## Calculated band gaps of crystals of space group Cm

For this report I calculated the band gaps of 7 crystals of space group Cm, using HSE06+D3(BJ) in VASP, and the results are gathered in the table below. Before these calculations, the structures were relaxed using a different method, rev-vdW-DF2. It should be said that the mean atomic mass is taken from the formula and is not an output of the calculations.

<table>
<tr><th>crystal</th><th>band gap (eV)</th><th>mean atomic mass (u)</th></tr>
<tr><td>GaInS2</td><td>2.2</td><td>62.17</td></tr>
<tr><td>Ga3InS4</td><td>2.1</td><td>56.53</td></tr>
<tr><td>Ga3In5S8</td><td>1.7</td><td>64.98</td></tr>
<tr><td>GaIn7S8</td><td>1.5</td><td>70.62</td></tr>
<tr><td>GaInSe2</td><td>1.5</td><td>85.62</td></tr>
<tr><td>GaBiTeSe2</td><td>0.8</td><td>112.85</td></tr>
<tr><td>GaInTeSe2</td><td>0.0</td><td>94.02</td></tr>
</table>

The band gap is largest for GaInS2, at 2.2 eV, and smallest for GaInTeSe2, at 0.0 eV. In most cases a higher mean atomic mass goes with a smaller band gap. GaInS2 and Ga3InS4 are a case where the tendency fails, since GaInS2 has the higher mean atomic mass (62.17 u compared with 56.53 u) but a band gap that is larger (2.2 eV compared with 2.1 eV). The 4 crystals that contain sulfur have a mean band gap of 1.9 eV, whereas the others have a mean of 0.8 eV.